# The formation energy, elastic constant C11 and volume per atom of crystals that contain tungsten from calculation

We start with 14 crystals that contain tungsten. Their formation energy, elastic constant C11 and volume per atom were calculated with SevenNet-l3i5 in SevenNet 0.13.0, and the table shows the results. Do not mistake the mean atomic mass for a computed property, because it comes straight from the formula of each crystal.

```
crystal             formation energy (eV/atom)  C11 (GPa)  volume per atom (Å³)  mean atomic mass (u)
Al8NiCuW2 (P4/mmm)                      −0.162      146.4                 17.68                  58.8
NiW2 (fluorite)                          0.680      203.2                 16.02                 142.1
Ta2NbWP4 (P3m1)                         −0.903      308.0                 15.67                  95.3
ZrWN (P4/nmm)                           −0.200      301.9                 14.47                  96.4
CoNi2W (F-43m)                          −0.014      203.4                 12.04                  90.0
Cu12W (Im-3)                             0.260      228.0                 12.59                  72.8
Pd4W (I4/m)                             −0.110      273.5                 15.18                 121.9
NbAlWC (P-6m2)                          −0.285      242.3                 14.20                  78.9
AlCuWMo (F-43m)                          0.129      179.4                 14.80                  92.6
TiW2B6 (R-3m)                           −0.479      425.1                  8.83                  53.4
TaVWC3 (P3m1)                           −0.302      450.1                 10.26                  75.3
PtW2 (fluorite)                          0.660      172.6                 18.66                 187.6
CrWMoN3 (R32)                           −0.335      499.2                  9.71                  62.3
CoNi3W8 (Pm-3m)                          0.660      172.2                 16.00                 142.1
```

Crystals with a higher formation energy tend to have a lower elastic constant C11, although the trend is not strict. Look at NiW2 and Al8NiCuW2 to see that the rule is not strict: NiW2 has a higher formation energy (0.680 eV/atom against −0.162 eV/atom), but a higher elastic constant C11 (203.2 GPa against 146.4 GPa). At one end of the range is CrWMoN3, whose elastic constant C11 is highest in the table at 499.2 GPa, and at the other end is Al8NiCuW2, whose elastic constant C11 is lowest, at 146.4 GPa. Not every crystal in this list is necessarily one that can be made. Calculations of this kind cannot settle that question, and some of the crystals exist only on paper.